Films that contain silicon: band gap, ionisation energy and electron affinity

For each of 13 films that contain silicon, the table gives band gap, ionisation energy and electron affinity. Values are results of LDA calculations carried out with Quantum ESPRESSO. The calculations were performed on structures previously relaxed with PBE.

```
crystal         crystal structure                    film  band gap (eV)  ionisation energy (eV)  electron affinity (eV)
Si4Ge(100)                   C2/m        11.3 Å, H-capped           1.05                   4.920                     3.9
Si2GeC(11-20)                P3m1                   7.1 Å           0.31                   4.902                     4.6
Si4SeO7(010)                    –  9 Å, Se at the surface           0.58                   5.915                     5.3
ZrSiC2(11-20)                 R3m                   9.9 Å           0.72                   3.906                     3.2
SiC(110)              zinc blende         9.3 Å, H-capped           1.97                   5.256                     3.3
SiO2(110)                     I-4                  12.5 Å           3.61                   8.382                     4.8
Si4SO7(010)                     –   9 Å, S at the surface           0.91                   6.259                     5.4
Si2CN4(100)                  Aea2                  13.8 Å           3.65                   6.863                     3.2
CdSiN2(11-20)                 R3m                   9.5 Å           0.35                   5.404                     5.1
SiGe(0001)                   R-3m        19.4 Å, H-capped           0.70                   4.670                     4.0
SiGeO4(010)                P2_1/c                   8.7 Å           2.72                   8.691                     6.0
Ga2SiGeO7(010)                 Cm                   8.1 Å           1.80                   7.716                     5.9
Sc2Si2O7(110)                C2/m                  15.4 Å           3.86                   7.480                     3.6
```

- Of the crystals listed, Sc2Si2O7(110) has the largest band gap, at 3.86 eV, and Si2GeC(11-20) the smallest, at 0.31 eV.
- Crystals with a larger band gap tend to have a higher ionisation energy as well, though not in every case.
- The tendency does not hold for Si4Ge(100) compared with Si4SeO7(010). With a larger band gap (1.05 eV, against 0.58 eV for Si4SeO7(010)), Si4Ge(100) has a lower ionisation energy, 4.920 eV against 5.915 eV.